Computed values of formation energy and volume per atom for crystals that contain carbon

Listed below are the calculated formation energy and volume per atom of 12 crystals that contain carbon. All values come from MACE-MPA-0 calculations carried out in MACE.

| crystal | structure | formation energy (eV/atom) | volume per atom (Å³) |
|---|---|---|---|
| Ti4CN | I-4m2 | -0.99 | 13.1 |
| Hf4CS2N | P-31m | -1.48 | 14.7 |
| Ta2NbAlCN3 | Pmm2 | -0.79 | 10.6 |
| CO2 | fluorite | 1.53 | 7.4 |
| NbSi4SnC4 | Imm2 | 0.16 | 13.6 |
| ZrNb2CN2 | Immm | -1.06 | 11.5 |
| In2CO | P3m1 | -0.17 | 16.8 |
| Ti5CN4 | R-3m | -1.62 | 9.7 |
| Hf2TaC3 | C2/m | -0.94 | 12.0 |
| Ta2CN | P4/mmm | -0.79 | 11.0 |
| Zr2SiC | Pmc2_1 | -0.41 | 14.7 |
| HfTa7C5 | R3m | -0.64 | 13.2 |

The formation energy ranges from -1.62 eV/atom for Ti5CN4 to 1.53 eV/atom for CO2. In this set of crystals, the formation energy does not follow the volume per atom in any recognizable way. Not all of the crystals considered here are necessarily accessible, since calculations of this kind do not decide that, and some exist only on paper.